## Formation energy and volume per atom of crystals of space group P3m1

Calculations with PET-MAD-S 1.6 in UPET give the formation energy and volume per atom of 9 crystals of space group P3m1, collected in the table below. Of all the numbers in the table, only the mean atomic mass is fixed by the formula instead of calculated.

\begin{tabular}{lrrr}
\hline
crystal & mean atomic mass (u) & formation energy (eV/atom) & volume per atom (Å³) \\
\hline
Si2GeC & 35.2 & 0.346 & 15.1 \\
LaBiTe2F2 & 106.8 & -2.023 & 27.5 \\
GaIn3N4 & 58.8 & -0.206 & 14.5 \\
HfSiGe2 & 88.0 & 0.270 & 24.6 \\
Si9Ge2PbC12 & 31.2 & -0.002 & 11.2 \\
Sc5BN6 & 26.6 & -1.557 & 13.1 \\
Al3Sb2N & 56.4 & -0.084 & 22.4 \\
Al2InBN4 & 29.5 & -0.798 & 10.5 \\
AlGa3In2As6 & 76.3 & -0.417 & 24.7 \\
\hline
\end{tabular}

Looking at volume per atom alone, LaBiTe2F2 leads with 27.5 Å³, and Al2InBN4 trails with 10.5 Å³. As a rule, mean atomic mass and volume per atom rise together in this table. The tendency has exceptions, among them GaIn3N4 and Si2GeC. Although the mean atomic mass of GaIn3N4 is higher, at 58.8 u against 35.2 u, its volume per atom is smaller: 14.5 Å³ against 15.1 Å³.